Using GPAW with PBEsol, we obtained the band gaps of 14 crystals of space group P1, listed below. The geometries used here come from earlier relaxations with PBE. The mean atomic mass is set by the formula, not by the calculations.

```
crystal      mean atomic mass (u)  band gap (eV)
In7Sb3As3P                 101.77            0.0
In5BAs4P2                   78.88            0.0
Ga4Sb2AsP                   78.54            0.0
Ta3Nb3P2N4                  78.30            0.0
AlGa4Sb3AsP                 77.71            0.2
ZrHf2TiO8                   52.01            3.2
ZrHfTi2S8                   51.83            0.5
Ni4SbAsP2S4                 51.80            0.0
YInSiGeO7                   37.86            3.0
Al5InWO12                   32.92            2.9
ZrTi3O8                     30.23            2.3
ZrSi4GeN8                   27.73            2.3
Mg2WMoH4O10                 27.36            4.1
Na7LiB4O10                  16.87            3.6
```

Crystals with a higher mean atomic mass tend to have a smaller band gap. Compare ZrHf2TiO8 and ZrTi3O8: the mean atomic mass is higher for ZrHf2TiO8 (52.01 u against 30.23 u), while the band gap of ZrHf2TiO8 is larger (3.2 eV against 2.3 eV).

Likewise, AlGa4Sb3AsP combines a higher mean atomic mass than Ni4SbAsP2S4 (77.71 u compared with 51.80 u) with a band gap that is larger (0.2 eV compared with 0.0 eV). On average, the band gap is 3.2 eV for the 6 crystals that contain oxygen and 0.4 eV for the others. For ZrHf2TiO8 and ZrHfTi2S8, the mean atomic mass is almost the same (52.01 u and 51.83 u), while the band gap differs markedly (3.2 eV and 0.5 eV).